# Calculated band gaps for crystals that contain oxygen

The table below lists band gaps for 9 crystals that contain oxygen, calculated with r2SCAN in VASP 6.6.1. Before these calculations, the structures were relaxed with PBEsol, which is not the method used here. Unlike the other columns, the mean atomic mass was not calculated but derived from the formula.

| crystal | mean atomic mass (u) | band gap (eV) |
|---|---|---|
| ZrO2 (Pca2_1) | 41 | 4.4 |
| Cs3TaO8 (I-42m) | 59 | 3.9 |
| AlInO3 (P6_3/mmc) | 38 | 3.0 |
| KTi2BiO6 (I-42m) | 44 | 2.6 |
| Sr2InPO6 (Fm-3m) | 42 | 2.2 |
| HfNb2Pb3O9 (Cmmm) | 75 | 0.0 |
| Sr2VSbO6 (Fm-3m) | 44 | 0.0 |
| CeH3C3O6 (R3m) | 21 | 0.0 |
| HfV2MoO8 (C222) | 42 | 0.0 |

A plot of the band gap against the mean atomic mass for these crystals would show no clear trend.